## Calculated densities of states near the Fermi level for crystals that contain nitrogen

The table lists the densities of states near the Fermi level of 7 crystals that contain nitrogen, calculated with WC in Elk 10.4.9. Structures come from an earlier relaxation with PBE. The mean atomic mass column follows directly from each formula and was not calculated.

```
crystal           mean atomic mass (u)  DOS within 0.2 eV of the Fermi level (states/eV per atom)
HfTi2NbN4 (Pmm2)                    53                                                       0.40
Ti2CN (P4/mmm)                      30                                                       0.32
NbN (NiAs type)                     53                                                       0.21
La3InN (Pm-3m)                     109                                                       0.53
Hf2RuN3 (I4/mmm)                    83                                                       0.36
Hf2TiN3 (I4/mmm)                    74                                                       0.34
RuW3N4 (P3m1)                       89                                                       0.64
```

RuW3N4 has the highest density of states near the Fermi level (0.64 states/eV per atom), while NbN has the lowest density of states near the Fermi level (0.21 states/eV per atom). As a tendency, a higher mean atomic mass goes with a higher density of states near the Fermi level. Compare Hf2TiN3 with HfTi2NbN4: the mean atomic mass is 74 u against 53 u, so higher for Hf2TiN3, while the density of states near the Fermi level of Hf2TiN3 is lower, 0.34 states/eV per atom against 0.40 states/eV per atom.